Films that contain tellurium: mean nearest-neighbour distance and surface energy

Using PET-OMat-S in UPET 0.3.1, we obtained the mean nearest-neighbour distance and surface energy of 9 films that contain tellurium. The table shows them.

<table>
<tr><th>crystal</th><th>crystal structure</th><th>film</th><th>mean nearest-neighbour distance (Å)</th><th>surface energy (J/m²)</th></tr>
<tr><td>GaTlTeSe(100)</td><td>P4/mbm</td><td>12.7 Å</td><td>2.7264</td><td>0.11</td></tr>
<tr><td>CdHgTeS(11-20)</td><td>R3m</td><td>8.9 Å</td><td>2.6131</td><td>0.12</td></tr>
<tr><td>CsKTe3(110)</td><td>Cmc2_1</td><td>20.8 Å</td><td>3.1764</td><td>0.12</td></tr>
<tr><td>BiSb3Te3Se3(010)</td><td>Cm</td><td>4.2 Å</td><td>2.6807</td><td>0.14</td></tr>
<tr><td>MgCd2Te2Se(11-20)</td><td>P3m1</td><td>6.8 Å</td><td>2.6909</td><td>0.26</td></tr>
<tr><td>Ge4SnTe4S(11-20)</td><td>R3m</td><td>6.3 Å</td><td>2.6559</td><td>0.35</td></tr>
<tr><td>ZnFeTe2(11-20)</td><td>P-3m1</td><td>10.4 Å</td><td>2.5732</td><td>0.35</td></tr>
<tr><td>IrTe2(110)</td><td>C2/m</td><td>9.3 Å</td><td>2.5862</td><td>0.87</td></tr>
<tr><td>Ti5Te2Se2(110)</td><td>C2/m</td><td>13.4 Å</td><td>2.6066</td><td>1.09</td></tr>
</table>

Ti5Te2Se2(110) has the highest surface energy, 1.09 J/m². GaTlTeSe(100) has the lowest surface energy, 0.11 J/m². The surface energy largely runs against the mean nearest-neighbour distance. Crystals with a larger mean nearest-neighbour distance mostly show a lower surface energy. MgCd2Te2Se(11-20) and CdHgTeS(11-20) go against this trend. The mean nearest-neighbour distance of MgCd2Te2Se(11-20) is larger (2.6909 Å against 2.6131 Å). Yet its surface energy is higher: 0.26 J/m² against 0.12 J/m². Ti5Te2Se2(110) and ZnFeTe2(11-20) also break the trend. Ti5Te2Se2(110) has the larger mean nearest-neighbour distance (2.6066 Å vs. 2.5732 Å), yet its surface energy is higher than that of ZnFeTe2(11-20) (1.09 J/m² vs. 0.35 J/m²).